Below, the distance to the site's neighbours, change in volume per atom and maximum gap near the Fermi level are listed for 9 carbon-doped crystals that contain phosphorus. These values were obtained from calculations with r2SCAN in the unnamed code.

\begin{tabular}{lrrrrr}
\hline
crystal & crystal structure & defect & mean distance to neighbours (Å) & change in volume (\%) & max. gap near the Fermi level (eV) \\
\hline
ZrP2S6 & P4\_2/m & C-doped, cell of 36 atoms & 1.829 & -3.2 & 1.765 \\
AlGa3P4 & P-4m2 & C-doped, cell of 32 atoms & 2.030 & -3.0 & 1.732 \\
GaAlP2 & Pmc2\_1 & C-doped, cell of 32 atoms & 2.006 & -3.2 & 1.706 \\
AlGa5P6 & C222 & C-doped, cell of 24 atoms & 2.029 & -3.9 & 1.696 \\
Al4AsP3 & Amm2 & C-doped, cell of 48 atoms & 2.003 & -2.2 & 1.641 \\
Al2AsP & P3m1 & C-doped, cell of 48 atoms & 2.034 & -2.1 & 1.596 \\
Al2Ga2As3P & P-4m2 & C-doped, cell of 32 atoms & 2.015 & -3.4 & 1.381 \\
Ga3In4AsP6 & Cm & C-doped, cell of 28 atoms & 2.137 & -3.4 & 1.032 \\
Na4HgP2 & R-3m & C-doped, cell of 28 atoms & 2.077 & -3.2 & 0.641 \\
\hline
\end{tabular}

A tendency can be seen for the maximum gap near the Fermi level to be smaller where the distance to the site's neighbours is larger. Against this tendency, C-doped AlGa3P4 has a larger distance to the site's neighbours than C-doped Al4AsP3 (2.030 Å against 2.003 Å) and still a larger maximum gap near the Fermi level (1.732 eV against 1.641 eV). For the 6 crystals that contain aluminium, the mean maximum gap near the Fermi level is 1.625 eV. For the remaining ones, it is 1.146 eV. Of all crystals listed, C-doped ZrP2S6 has the largest maximum gap near the Fermi level, at 1.765 eV, and C-doped Na4HgP2 the smallest, at 0.641 eV.